Calculated surface energy, band gap, mean nearest-neighbour distance and electron affinity for a set of films that contain gallium

For each of 17 films that contain gallium, we calculated the surface energy, band gap, mean nearest-neighbour distance and electron affinity with r2SCAN, using the unnamed plane-wave code.

```
crystal             crystal structure    film  surface energy (J/m²)  band gap (eV)  mean nearest-neighbour distance (Å)  electron affinity (eV)
GaInF6(11-20)                     R-3  10.3 Å                   0.85            4.2                                1.883                    5.95
NbGaO4(001)                      P2/c   9.9 Å                   1.41            3.1                                1.884                    4.16
Ga2O3(010)                       Pbcn   7.5 Å                   1.73            1.5                                1.897                    5.30
Zn2GaNO2(100)                  Cmc2_1  14.4 Å                   0.96            1.8                                1.912                    3.99
AlGa3PN3(010)                      Cm   8.3 Å                   0.90            1.6                                1.942                    3.62
GaInAsN(11-20)                    R3m   5.7 Å                   0.82            0.5                                2.074                    4.66
Ga4BSb2As3(11-20)                 R3m   4.0 Å                   0.50            1.5                                2.339                    3.76
AlGaAsP(010)                       Cm  11.8 Å                   0.87            1.4                                2.368                    4.18
GaInAsP(010)                       Cm   8.2 Å                   0.55            1.8                                2.418                    3.66
AlGa4As5(11-20)                   R3m   8.0 Å                   0.74            1.3                                2.432                    3.97
Ga3InSb2As2(11-20)               P3m1   4.3 Å                   0.36            1.7                                2.477                    3.76
Ga2In3As5(100)                   Imm2   4.2 Å                   0.49            1.8                                2.478                    3.57
GaInAs2(11-20)                   P3m1  10.3 Å                   0.50            1.3                                2.488                    3.97
Ga3In3Sb2As4(010)                  Cm  19.2 Å                   0.58            0.5                                2.542                    4.19
Al2Ga3Sb4As(100)                 Imm2   6.4 Å                   0.64            0.2                                2.596                    4.72
GaIn4Sb3As2(010)                   Cm   6.7 Å                   0.49            0.5                                2.650                    4.42
GaIn4Sb5(100)                   I-4m2   9.3 Å                   0.46            0.8                                2.776                    3.98
```

The largest band gap in the table, 4.2 eV, is found for GaInF6(11-20). At the other end, Al2Ga3Sb4As(100) has the smallest band gap, 0.2 eV. On the whole, the larger the band gap, the smaller the mean nearest-neighbour distance. The rule does not hold for every pair. Although Ga2In3As5(100) has the larger band gap (1.8 eV, compared with 0.5 eV for GaInAsN(11-20)), its mean nearest-neighbour distance of 2.478 Å is larger than the 2.074 Å of GaInAsN(11-20). Mean band gap: 1.1 eV for the 11 crystals that contain arsenic, 2.2 eV for all others.